# Band gaps for a set of crystals of three elements

The table below gives the calculated band gaps of 14 crystals of three elements, obtained with HSE06@PBE in GPAW 26.7.0. All structures were relaxed with PBEsol before these calculations. The mean atomic mass column is derived from the formula and is not a result of the runs.

\begin{tabular}{lrr}
\hline
crystal & mean atomic mass (u) & band gap (eV) \\
\hline
LiNbO3 (P4/mbm) & 29.6 & 3.670 \\
LiSbF6 (R-3) & 30.3 & 7.506 \\
NaGaO2 (P6\_3/mmc) & 31.2 & 2.685 \\
GeSiC2 (P-4m2) & 31.2 & 2.369 \\
NaAgF2 (R-3m) & 42.2 & 3.277 \\
GeSnO4 (C2/m) & 42.6 & 4.018 \\
SrZrO3 (Pnma) & 45.4 & 5.709 \\
SrClF (P6\_3/mmc) & 47.4 & 7.114 \\
Al2SbP (Ima2) & 51.7 & 0.875 \\
NaBr2Cl (P4/mmm) & 54.6 & 2.308 \\
HfSnO4 (Imma) & 60.2 & 3.969 \\
CsCaBr3 (P6\_3/mmc) & 82.5 & 5.640 \\
Cs4Au6S5 (P31m) & 124.9 & 3.121 \\
TlAg2I3 (Cmcm) & 133.5 & 2.942 \\
\hline
\end{tabular}

Of these crystals, LiSbF6 has the largest band gap, at 7.506 eV, whilst Al2SbP has the smallest band gap, at 0.875 eV. The band gap and the mean atomic mass do not appear to be related here in any clear way. The 3 crystals that contain fluorine have a mean band gap of 5.966 eV, against 3.391 eV for the rest.